Calculated density of states near the Fermi level, work function and mean nearest-neighbour distance for films that contain tantalum

The table below lists the density of states near the Fermi level, work function and mean nearest-neighbour distance of 19 films that contain tantalum, all calculated with PBEsol in Quantum ESPRESSO.

| crystal | crystal structure | film | DOS within 0.2 eV of the Fermi level (states/eV per atom) | work function (eV) | mean nearest-neighbour distance (Å) |
|---|---|---|---|---|---|
| TiTaC2(110) | P4/mmm | 8.8 Å | 0.24 | 3.89 | 2.118 |
| ZrTaC2(10-10) | R-3m | 3.7 Å | 0.35 | 3.24 | 2.123 |
| TaAs(11-20) | WC type | 11.8 Å | 0.39 | 4.33 | 2.585 |
| TaVN2(11-20) | P-6m2 | 8.5 Å | 0.39 | 4.18 | 2.032 |
| TaInS2(11-20) | P-6m2 | 9.8 Å | 0.40 | 4.15 | 2.511 |
| HfTa2Si6(001) | C222 | 19.9 Å | 0.42 | 4.25 | 2.582 |
| Ta2NbCN2(010) | Amm2 | 9.2 Å | 0.52 | 4.55 | 2.048 |
| TaN(11-20) | WC type | 7.3 Å | 0.54 | 4.47 | 2.132 |
| Ta3Si4Ge2(001) | C222 | 13.2 Å | 0.61 | 4.27 | 2.560 |
| Hf2TiTaSi4(100) | – | 7 Å, Ta at the surface | 0.62 | 4.01 | 2.484 |
| TaNbB2(010) | Amm2 | 6.5 Å | 0.66 | 4.24 | 2.063 |
| Ta2W3(010) | Fmmm | 9.1 Å | 0.71 | 4.89 | 2.719 |
| TaGe2(0001) | P6_222 | 11.2 Å | 0.71 | 4.40 | 2.599 |
| TaNb2N3(010) | Amm2 | 4.4 Å | 0.93 | 4.00 | 2.100 |
| TaMo(100) | Cmmm | 11.2 Å | 1.16 | 4.00 | 2.677 |
| Ta2Fe(110) | – | 14 Å, Fe at the surface | 1.24 | 4.16 | 2.588 |
| TiTaW2(010) | – | 9 Å, Ti at the surface | 1.28 | 4.66 | 2.680 |
| Ta2V(110) | I4/mmm | 11.2 Å | 1.39 | 4.80 | 2.625 |
| HfTa3(010) | Cmmm | 7.1 Å | 1.56 | 4.65 | 2.817 |

A quick scan shows that the density of states near the Fermi level ranges from 0.24 states/eV per atom for TiTaC2(110) up to 1.56 states/eV per atom for HfTa3(010). Next, compare density of states near the Fermi level and mean nearest-neighbour distance. In this table, a higher density of states near the Fermi level usually goes along with a larger mean nearest-neighbour distance. Exceptions do occur, such as TaNb2N3(010) compared with TaAs(11-20). With 0.93 states/eV per atom against 0.39 states/eV per atom, TaNb2N3(010) has the higher density of states near the Fermi level, but its mean nearest-neighbour distance (2.100 Å) is smaller than that of TaAs(11-20) (2.585 Å). If we average separately, the 3 crystals that contain carbon reach a mean density of states near the Fermi level of 0.37 states/eV per atom, and the rest reach 0.81 states/eV per atom.